This table holds calculated ionisation energy, band gap and electron affinity for 7 films that contain germanium. The calculations used optB88-vdW as implemented in CP2K. The structures used here were first relaxed with PBEsol.

```
crystal,crystal structure,film,ionisation energy (eV),band gap (eV),electron affinity (eV)
TiGeO4(001),P2_1/c,7.4 Å,6.81,1.877,4.9
Si2GeC(010),Cm,3.4 Å,4.89,0.914,4.0
Si2Ge(100),C2/m,"11.7 Å, H-capped",4.83,1.115,3.7
SiGe(0001),P6_3/mmc,"19.3 Å, H-capped",4.74,0.865,3.9
SiGe2Sn(11-20),R3m,"8.2 Å, H-capped",4.43,1.106,3.3
Ge2Sb2Te5(010),Cm,6.0 Å,4.42,0.547,3.9
SrAlGeH(11-20),P3m1,8.5 Å,4.10,0.558,3.5
```

For TiGeO4(001) the band gap is 1.877 eV, the largest band gap listed. For Ge2Sb2Te5(010) it is 0.547 eV, the smallest band gap listed. In most cases, the band gap is larger where the ionisation energy is higher. Si2GeC(010) runs against this: its ionisation energy is higher than that of Si2Ge(100) (4.89 eV against 4.83 eV), yet its band gap is smaller (0.914 eV against 1.115 eV).